We calculated the longitudinal speed of sound, elastic constant C33, lattice parameter a and elastic constant C12 of 13 crystals of space group P312. The method was PBEsol, and the program was the unnamed code. The results fill the table below.

```
crystal	longitudinal speed of sound (km/s)	C33 (GPa)	a (Å)	C12 (GPa)
KNaMnCl6	2.924	13	6.6988	15
KMnAgCl6	2.798	13	6.5940	23
KLiMnCl6	3.318	19	6.2321	12
BaBiAsO6	4.796	108	5.2851	97
ZrMoN2	8.022	719	5.0987	235
SrMnTeO6	5.857	121	5.0776	104
ZrHfMo4N6	7.944	766	5.0170	202
NbAl10W	7.059	262	4.9152	64
TaAl10W	6.635	266	4.9139	64
SrMnSeO6	6.357	142	4.9034	109
TiAl10W	6.815	227	4.9020	82
TiMoN2	9.230	805	4.8975	209
SrMnSO6	7.018	165	4.7564	118
```

- Crystals with a larger lattice parameter a mostly have a lower longitudinal speed of sound. The rule is not strict, though.
- The tendency does not hold for ZrMoN2 and SrMnSeO6. With 5.0987 Å against 4.9034 Å, ZrMoN2 has the larger lattice parameter a, but with 8.022 km/s against 6.357 km/s, its longitudinal speed of sound is higher.
- SrMnSeO6 and TiMoN2 have nearly the same lattice parameter a, 4.9034 Å and 4.8975 Å. Their longitudinal speed of sound differs clearly, though: 6.357 km/s against 9.230 km/s.
- The series SrMnSO6 4.7564 Å, SrMnSeO6 4.9034 Å, SrMnTeO6 5.0776 Å swaps one element for the next one down its group. The lattice parameter a increases at each step.